Listed here are 13 crystals that contain germanium together with their Poisson's ratio and longitudinal speed of sound. The values were computed with PBEsol in VASP 6.6.1.

```json
[
  {"crystal": "GeSn", "structure": "NiAs type", "Poisson's ratio": 0.38, "longitudinal speed of sound (km/s)": 3.25},
  {"crystal": "Hf2SiGeS2", "structure": "P-4m2", "Poisson's ratio": 0.22, "longitudinal speed of sound (km/s)": 5.60},
  {"crystal": "LaNbGe2O8", "structure": "I-4m2", "Poisson's ratio": 0.34, "longitudinal speed of sound (km/s)": 6.84},
  {"crystal": "Si5Ge3", "structure": "P-4m2", "Poisson's ratio": 0.22, "longitudinal speed of sound (km/s)": 6.77},
  {"crystal": "Zr2Si3GeN8", "structure": "R3m", "Poisson's ratio": 0.31, "longitudinal speed of sound (km/s)": 8.04},
  {"crystal": "Al4GeO8", "structure": "C2/m", "Poisson's ratio": 0.27, "longitudinal speed of sound (km/s)": 8.91},
  {"crystal": "MoSiGe", "structure": "P4/nmm", "Poisson's ratio": 0.17, "longitudinal speed of sound (km/s)": 7.33},
  {"crystal": "GeSn2Pb", "structure": "P-4m2", "Poisson's ratio": 0.30, "longitudinal speed of sound (km/s)": 3.23},
  {"crystal": "HfNbGe2", "structure": "P4/mmm", "Poisson's ratio": 0.33, "longitudinal speed of sound (km/s)": 4.76},
  {"crystal": "SrGe2", "structure": "CdI2 type", "Poisson's ratio": 0.26, "longitudinal speed of sound (km/s)": 4.17},
  {"crystal": "CaGe", "structure": "Cmcm", "Poisson's ratio": 0.21, "longitudinal speed of sound (km/s)": 5.07},
  {"crystal": "Mg2Ge", "structure": "P-62m", "Poisson's ratio": 0.25, "longitudinal speed of sound (km/s)": 5.46},
  {"crystal": "ZnGeN2", "structure": "P3m1", "Poisson's ratio": 0.29, "longitudinal speed of sound (km/s)": 6.69}
]
```

No clear connection between the longitudinal speed of sound and the Poisson's ratio is apparent in these data. With a longitudinal speed of sound of 6.84 km/s, LaNbGe2O8 is close to Si5Ge3 (6.77 km/s). The Poisson's ratio of the two is nonetheless quite different, 0.34 for LaNbGe2O8 and 0.22 for Si5Ge3.